A table of mean nearest-neighbour distance, work function, surface energy and density of states near the Fermi level for films with (110) faces

I ran PBEsol calculations in the unnamed code for 11 films with (110) faces, and the table below gives the mean nearest-neighbour distance, work function, surface energy and density of states near the Fermi level that came out of them.

```
crystal         crystal structure    film  mean nearest-neighbour distance (Å)  work function (eV)  surface energy (J/m²)  DOS within 0.2 eV of the Fermi level (states/eV per atom)
Zr2AsN(110)                P4/mmm   5.0 Å                                 2.29                 3.8                   0.14                                                      0.520
Hf2TiC3(110)               I4/mmm   6.8 Å                                 2.18                 4.1                   1.90                                                      0.199
PtSn4(110)                   Ccce   5.6 Å                                 2.67                 4.4                   0.66                                                      0.409
TiNb2Mo3(110)              P4/mmm   4.5 Å                                 2.59                 4.5                   2.71                                                      1.513
Fe2CoNiB2(110)               Fmm2   7.1 Å                                 2.02                 4.6                   2.84                                                      0.825
TiAlRu2(110)              Heusler  17.0 Å                                 2.57                 4.7                   2.55                                                      0.754
AlFe(110)               CsCl type   6.2 Å                                 2.45                 4.8                   2.39                                                      1.232
V(110)                        bcc  10.5 Å                                 2.48                 4.9                   2.69                                                      1.613
Cd2SeS(110)                P4/mmm   8.3 Å                                 2.69                 5.1                   0.35                                                      0.132
NiRu(110)                  P4/mmm   7.2 Å                                 2.47                 5.1                   2.97                                                      1.711
BeNi(110)               CsCl type   7.3 Å                                 2.21                 5.2                   2.63                                                      0.481
```

Cd2SeS(110) comes out with the largest mean nearest-neighbour distance in the table (2.69 Å), and Fe2CoNiB2(110) with the smallest mean nearest-neighbour distance (2.02 Å). The mean nearest-neighbour distance and the surface energy do not seem to be connected in any obvious way here.